This table gives calculated band gap and formation energy of 17 crystals that contain antimony. The calculations were done with r2SCAN+D3(BJ) in the unnamed code.

| crystal | band gap (eV) | formation energy (eV/atom) |
|---|---|---|
| Ba2YSbO6 (Fm-3m) | 4.9 | −3.02 |
| Sr3LiSbO6 (R-3c) | 4.1 | −2.68 |
| Hf2AlPt2Sb (I-42d) | 1.2 | −1.10 |
| Al3GaGeSb2Te (Cm) | 1.0 | −0.23 |
| ScSbTe3 (P3m1) | 0.9 | −0.59 |
| InSbSe3 (R3m) | 0.7 | −0.48 |
| Bi3SbTe6 (Pm) | 0.6 | −0.23 |
| BiSb3Te2Se4 (Cm) | 0.5 | −0.26 |
| Zn2SiGeSb4 (I-4) | 0.4 | −0.01 |
| Bi2Sb2Te5Se (Pm) | 0.4 | −0.23 |
| BiSb3Se4S2 (Pm) | 0.4 | −0.34 |
| Sb6Te4Se4S (Cm) | 0.4 | −0.22 |
| Sb4Te3Se2S (Cm) | 0.3 | −0.22 |
| YOs4Sb12 (Im-3) | 0.0 | −0.19 |
| GaBSbN (P-6m2) | 0.0 | 0.60 |
| Ga5SbTe7Se2 (P3m1) | 0.0 | −0.24 |
| SrOs4Sb12 (Im-3) | 0.0 | −0.22 |

For most crystals, the higher the formation energy, the smaller the band gap. Zn2SiGeSb4 and Ga5SbTe7Se2 go against this. Zn2SiGeSb4 has the higher formation energy (−0.01 eV/atom against −0.24 eV/atom), yet its band gap, 0.4 eV, is larger than that of Ga5SbTe7Se2, 0.0 eV.